Table of formation energies: crystals of three elements

Here we compare 12 crystals of three elements by their formation energies. The values are not measured but calculated, with PBE in SIESTA. Note the difference in kind: the mean atomic mass comes from the formula, not from the calculations.

```
crystal    structure  formation energy (eV/atom)  mean atomic mass (u)
Si3Pb3N8         P-6                       0.106                  58.4
NaAu4Bi2        R-3m                      -0.010                 175.5
FeNiPt          Imm2                      -0.179                 103.2
Zr2Al3In3      P-4m2                      -0.247                  76.0
K3NaAu8         P3m1                      -0.296                 143.0
ZnIr2B2       I4/mmm                      -0.336                  94.3
LiTaS2      P6_3/mmc                      -1.118                  63.0
Ga2Cd3O6         R3m                      -1.398                  52.1
MgCoO2          Pmmm                      -1.792                  28.8
MgFeO2          Pmmm                      -1.847                  28.0
ReW3O12       P4/mmm                      -2.038                  58.1
MgHfO3           R3c                      -3.291                  50.2
```

No crystal in the table exceeds Si3Pb3N8 in formation energy, which reaches 0.106 eV/atom there, and none falls below MgHfO3, at -3.291 eV/atom. By and large, mean atomic mass and formation energy rise together in this table, with a higher mean atomic mass usually meaning a higher formation energy. The tendency has exceptions. One is K3NaAu8, which has a higher mean atomic mass than Si3Pb3N8 (143.0 u against 58.4 u) but a formation energy of -0.296 eV/atom, lower than the 0.106 eV/atom of Si3Pb3N8. Si3Pb3N8 and ReW3O12 have nearly the same mean atomic mass (58.4 u and 58.1 u), but clearly different formation energy (0.106 eV/atom and -2.038 eV/atom).